## Calculated maximum shift of a host atom, outward shift of the neighbours and defect formation energy for phosphorus vacancies

For 10 phosphorus vacancies, the maximum shift of a host atom, outward shift of the neighbours and defect formation energy were calculated with MACE-MPA-0 using MACE 0.3.16, and the results are collected below.

| crystal | crystal structure | defect | max. shift of a host atom (Å) | mean outward shift of neighbours (Å) | defect formation energy (eV) |
|---|---|---|---|---|---|
| AlGa5As3P3 | Cm | P vacancy (site 2 of 3), cell of 35 atoms | 0.81 | -0.367 | 2.849 |
| GaIn3P4 | P-4m2 | P vacancy (next to 4 In), +1.6% biaxial strain in the (001) plane, cell of 31 atoms | 0.36 | -0.355 | 1.950 |
| Al3Ga2P5 | Cm | P vacancy (site 4 of 5), cell of 29 atoms | 0.52 | -0.346 | 3.163 |
| In2AsP | R3m | P vacancy (site 2 of 2), cell of 31 atoms | 0.51 | -0.328 | 1.846 |
| SiP | – | P vacancy (site 1 of 3), sheet, cell of 35 atoms | 0.40 | -0.286 | 1.592 |
| Si3P4 | I-43d | P vacancy, cell of 27 atoms | 0.21 | -0.167 | 1.432 |
| Sr3P4 | Fdd2 | P vacancy (7-fold site), cell of 27 atoms | 0.24 | -0.149 | 1.255 |
| Li3Be4AgP4 | I4mm | P vacancy (site 1 of 3), cell of 23 atoms | 2.06 | -0.126 | 1.442 |
| TiOsP | P-62m | P vacancy (next to 6 Os and 3 Ti), cell of 26 atoms | 0.20 | -0.122 | 2.281 |
| LiP5 | Pna2_1 | P vacancy (site 1 of 5), cell of 23 atoms | 0.58 | 0.294 | 0.617 |

Of all the crystals listed, the P vacancy in Al3Ga2P5 comes out with the highest defect formation energy (3.163 eV), while the P vacancy in LiP5 has the lowest (0.617 eV). As a rule, the defect formation energy goes down as the outward shift of the neighbours goes up, though not in every case. The P vacancy in TiOsP and the P vacancy in SiP go against this: the P vacancy in TiOsP has an outward shift of the neighbours of -0.122 Å and the P vacancy in SiP one of -0.286 Å, but the defect formation energy is 2.281 eV for the P vacancy in TiOsP and 1.592 eV for the P vacancy in SiP, so that of the P vacancy in TiOsP is higher. For the 3 crystals that contain gallium, the mean defect formation energy is 2.654 eV, while the other crystals average 1.495 eV.